Calculated values only: degree of spin polarisation near the Fermi level, maximum atomic spin moment and density of states near the Fermi level of 10 crystals of space group P4/mmm, obtained with SIESTA 5.4.2 at the LDA level. All calculations start from structures relaxed with PBEsol.

| crystal | degree of spin polarisation (%) | max. spin moment of an atom (μB) | DOS within 0.2 eV of the Fermi level (states/eV per atom) |
|---|---|---|---|
| Sr2MnFeO6 | 37.8 | 2.76 | 0.4 |
| Ba2MnFeO6 | 51.8 | 2.98 | 0.4 |
| MnFePd6 | 10.5 | 3.90 | 0.7 |
| FeNi6Sb | 45.6 | 2.78 | 0.7 |
| SrCoPO2 | 42.1 | 0.86 | 0.8 |
| MnFeNi6 | 23.4 | 3.12 | 0.8 |
| MnFePt6 | 2.5 | 3.76 | 0.9 |
| Fe4Co3Ni | 72.6 | 2.66 | 1.1 |
| Mn2Pd5Pt | 11.9 | 3.70 | 1.1 |
| CoNi2Pt3 | 43.7 | 1.79 | 1.4 |

In general, the degree of spin polarisation near the Fermi level falls as the maximum atomic spin moment rises, with a few departures. Compare Ba2MnFeO6 with SrCoPO2. The maximum atomic spin moment of Ba2MnFeO6 is 2.98 μB, that of SrCoPO2 0.86 μB, and yet the degree of spin polarisation near the Fermi level of Ba2MnFeO6 (51.8 %) is higher than that of SrCoPO2 (42.1 %). Down one group of the periodic table the maximum atomic spin moment changes direction along the way: MnFeNi6 3.12 μB, MnFePd6 3.90 μB, MnFePt6 3.76 μB.